**Crystals of the WC type: Fermi velocity and density of states near the Fermi level**

For this table we took 19 crystals of the WC type and ran PBEsol calculations in VASP to get their Fermi velocity and density of states near the Fermi level. The mean atomic mass in the table was not a calculated result. It followed directly from the formula.

| crystal | mean Fermi velocity (×10⁵ m/s) | DOS within 0.2 eV of the Fermi level (states/eV per atom) | mean atomic mass (u) |
|---|---|---|---|
| ErV | 0.9 | 3.5 | 109 |
| ErTa | 1.1 | 3.6 | 174 |
| ErNb | 1.2 | 3.9 | 130 |
| CdCo | 2.4 | 1.3 | 86 |
| TiCu | 2.9 | 1.1 | 56 |
| CoNi | 3.2 | 1.0 | 59 |
| CoMo | 3.6 | 1.1 | 77 |
| LuTe | 3.8 | 1.0 | 151 |
| FePt | 4.1 | 0.8 | 125 |
| OsMo | 5.0 | 0.8 | 143 |
| PtTe | 5.2 | 0.6 | 161 |
| TaAl | 5.8 | 0.5 | 104 |
| AgMo | 6.0 | 0.7 | 102 |
| BN | 8.8 | 0.2 | 12 |
| InAu | 10.5 | 0.4 | 156 |
| PbBi | 11.5 | 0.5 | 208 |
| SnSb | 12.0 | 0.5 | 120 |
| CdPb | 12.2 | 0.5 | 160 |
| AlHg | 12.9 | 0.4 | 114 |

Looking down the Fermi velocity column, AlHg came out on top with 12.9 ×10⁵ m/s, while ErV was at the other end with 0.9 ×10⁵ m/s. There was a rough trend the other way round: a higher density of states near the Fermi level tended to come with a lower Fermi velocity.

CdPb and BN were among the cases that broke the trend. With 0.5 states/eV per atom, CdPb had a density of states near the Fermi level that was higher than the 0.2 states/eV per atom of BN, and still its Fermi velocity of 12.2 ×10⁵ m/s was higher than the 8.8 ×10⁵ m/s of BN. When we split the table, the 3 crystals that contain erbium averaged a Fermi velocity of 1.1 ×10⁵ m/s and the rest one of 6.9 ×10⁵ m/s.